Take 11 crystals that contain aluminium. Their density of states near the Fermi level and Fermi velocity, as listed below, were obtained from PBEsol calculations in GPAW 26.7.0. The structures were relaxed beforehand. That was done with PBE. The mean atomic mass is the exception among the columns. It follows from the formula alone.

| crystal | DOS within 0.2 eV of the Fermi level (states/eV per atom) | mean Fermi velocity (×10⁵ m/s) | mean atomic mass (u) |
|---|---|---|---|
| TaAl (Cmmm) | 0.36 | 5.6 | 104 |
| AlCuPt (Imm2) | 0.30 | 9.1 | 95 |
| TaAl3 (Imm2) | 0.38 | 6.6 | 65 |
| AlRu (CsCl type) | 0.81 | 5.5 | 64 |
| AlGaSbN (Pmm2) | 0.32 | 7.2 | 58 |
| Ti2AlAg (P4/mmm) | 1.11 | 2.7 | 58 |
| AlFe3 (Fm-3m) | 0.88 | 2.5 | 49 |
| TiAlCo2 (P4/mmm) | 0.61 | 2.8 | 48 |
| Al2CoCu (P4/mmm) | 0.48 | 4.6 | 44 |
| MnAl (P4/mmm) | 0.55 | 4.6 | 41 |
| ZnAl3 (Cu3Au type) | 0.37 | 14.6 | 37 |

ZnAl3 has the highest Fermi velocity here, 14.6 ×10⁵ m/s. AlFe3 has the lowest, 2.5 ×10⁵ m/s. Now compare the density of states near the Fermi level with the Fermi velocity. Crystals whose density of states near the Fermi level is higher mostly have a lower Fermi velocity. This is a tendency, not a strict rule. ZnAl3 and AlGaSbN break the pattern. The density of states near the Fermi level of ZnAl3 is higher: 0.37 states/eV per atom against 0.32 states/eV per atom. But its Fermi velocity is higher: 14.6 ×10⁵ m/s against 7.2 ×10⁵ m/s.